For 7 crystals that contain tungsten, the formation energy and mean nearest-neighbour distance were calculated with SevenNet-l3i5 using SevenNet 0.13.0. The results are collected in the following table. No calculation is involved in the mean atomic mass, which is fixed by the chemical formula.

| crystal | structure | formation energy (eV/atom) | mean atomic mass (u) | mean nearest-neighbour distance (Å) |
|---|---|---|---|---|
| PtW | R-3m | −0.08 | 189.46 | 2.8131 |
| W4Mo | Fmmm | −0.02 | 166.26 | 2.7491 |
| HfTiW4 | F-43m | −0.11 | 160.29 | 2.8257 |
| NbGa2W5 | P-4m2 | −0.02 | 143.94 | 2.5890 |
| NbWGe4 | C2/m | −0.07 | 94.54 | 2.7107 |
| RuWCN | P6_3mc | 0.24 | 77.73 | 2.1103 |
| ZrWMo2N4 | P-3m1 | −0.56 | 65.37 | 2.2222 |

Among the entries, HfTiW4 has the largest mean nearest-neighbour distance, at 2.8257 Å, and RuWCN has the smallest mean nearest-neighbour distance, at 2.1103 Å. Ordering the crystals by mean atomic mass shows that the mean nearest-neighbour distance mostly follows. Those with a higher mean atomic mass usually have a larger mean nearest-neighbour distance. The trend does not hold for all pairs. The mean atomic mass of PtW is higher than that of HfTiW4 (189.46 u against 160.29 u), but its mean nearest-neighbour distance is smaller (2.8131 Å against 2.8257 Å).